Band gap and volume per atom for a set of crystals of three elements

In GPAW 26.7.0, we ran SCAN calculations on 6 crystals of three elements. The table holds the resulting band gap and volume per atom. The mean atomic mass follows from the formula of each crystal, so it is not a calculated result.

| crystal | band gap (eV) | volume per atom (Å³) | mean atomic mass (u) |
|---|---|---|---|
| Ti2CuAu (P4mm) | 0.0 | 15.348 | 89 |
| Al3CoCu2 (Fmm2) | 0.0 | 13.155 | 44 |
| ZrCdCu2 (Heusler) | 0.0 | 15.792 | 83 |
| LiNbN2 (R-3m) | 1.3 | 10.364 | 32 |
| BaTiO3 (P4mm) | 2.2 | 13.080 | 47 |
| GaBN2 (P3m1) | 3.6 | 8.806 | 27 |

- On average, the band gap is 0.0 eV for the 3 crystals that contain copper. For the remaining crystals it is 2.4 eV.
- In most cases, the crystals whose band gap is larger are those whose volume per atom is smaller.
- One exception is BaTiO3, whose band gap of 2.2 eV is larger than the 1.3 eV of LiNbN2, whilst its volume per atom, 13.080 Å³, is larger than 10.364 Å³.